**Mean nearest-neighbour distance, work function and surface energy of films with (110) faces**

Collected below are 14 films with (110) faces and their mean nearest-neighbour distance, work function and surface energy, each value the result of a PBE calculation in CP2K.

```
crystal        crystal structure    film  mean nearest-neighbour distance (Å)  work function (eV)  surface energy (J/m²)
LiPb(110)              CsCl type   7.6 Å                                3.098                 4.0                    0.5
Ta(110)                      bcc  13.9 Å                                2.812                 4.9                    2.4
Pt(110)                      fcc   7.0 Å                                2.688                 5.1                    1.9
PdIr(110)                 P4/mmm   9.7 Å                                2.681                 5.2                    2.2
WGe2(110)                 I4/mmm   7.0 Å                                2.597                 4.4                    1.6
GaAlAs2(110)              P4/mmm   5.4 Å                                2.567                 5.0                    0.3
LuAlNiRe(110)              F-43m   4.4 Å                                2.555                 2.9                    1.1
NbP(110)                  I4_1md   8.2 Å                                2.488                 4.1                    2.2
CoSi2(110)              fluorite   7.6 Å                                2.316                 5.0                    1.7
InN(110)               rock salt   9.8 Å                                2.279                 4.5                    1.4
ScInN2(110)               P4/mmm   6.8 Å                                2.249                 3.9                    0.9
HfN(110)               rock salt   4.8 Å                                2.209                 3.6                    2.9
Ti2CN(110)                P4/mmm   8.5 Å                                2.076                 3.6                    1.4
NbC(110)             zinc blende   8.5 Å                                2.051                 4.0                    1.9
```

HfN(110) tops the list for surface energy with 2.9 J/m², while GaAlAs2(110) comes last with 0.3 J/m². No clear pattern links work function and surface energy among these crystals.